This table reports the mean nearest-neighbour distance and band gap of 11 crystals that contain oxygen, calculated with LDA using GPAW.

```
crystal               mean nearest-neighbour distance (Å)  band gap (eV)
Ba2Sr4SnPbO2 (P-4m2)                                2.782          0.000
BaCaPb2O6 (P4/mmm)                                  2.252          0.000
BaNbSO2 (P4/mmm)                                    2.291          0.000
WO2 (P6_3/mmc)                                      2.015          1.020
AlGaCu2O4 (P-3m1)                                   1.859          1.464
LuGaO3 (P6_3/mmc)                                   1.989          2.251
YScO3 (P6_3/mmc)                                    2.070          3.187
AlGaO3 (R32)                                        1.898          4.128
CsAlO2 (Fd-3m)                                      2.144          4.526
ZrSi2O6 (C2)                                        1.656          5.208
SiO2 (I4_1/amd)                                     1.760          6.259
```

In most cases, a larger mean nearest-neighbour distance goes together with a smaller band gap. One deviation concerns CsAlO2 and AlGaCu2O4, where the mean nearest-neighbour distance is larger for CsAlO2 (2.144 Å, compared with 1.859 Å for AlGaCu2O4) but the band gap of CsAlO2 (4.526 eV) is larger than that of AlGaCu2O4 (1.464 eV).

In general, LDA yields band gaps smaller than the measured ones.